Table of band gaps for crystals of space group Cm

For 10 crystals of space group Cm, the band gaps were calculated with revTPSS in VASP and are given in the table. Before these calculations, the structures were relaxed with PBEsol. The mean atomic mass is given by the composition and needs no calculation.

```
crystal        mean atomic mass (u)  band gap (eV)
In2AsN                        79.64           0.00
Ta3Si3C5                      62.47           0.00
Ga2AsN                        57.09           0.48
W3Si5Ge                       84.95           0.00
Al2AsN                        35.72           1.46
Sc2SiGeO7                     27.51           4.76
Ge3Sn2Te2Se2S                 90.05           0.20
SiSnPb                       118.00           0.00
MgZnO2                        30.42           1.80
Sc3AlO6                       25.78           4.42
```

The mean atomic mass tends to fall as the band gap rises across the table. Ge3Sn2Te2Se2S has a larger band gap than Ta3Si3C5, 0.20 eV against 0.00 eV. Its mean atomic mass is nevertheless higher, 90.05 u against 62.47 u. The mean band gap is 3.66 eV for the 3 crystals that contain oxygen and 0.31 eV for the others. Replacing one element by the next in its group decreases the band gap each time: Al2AsN 1.46 eV, Ga2AsN 0.48 eV, In2AsN 0.00 eV.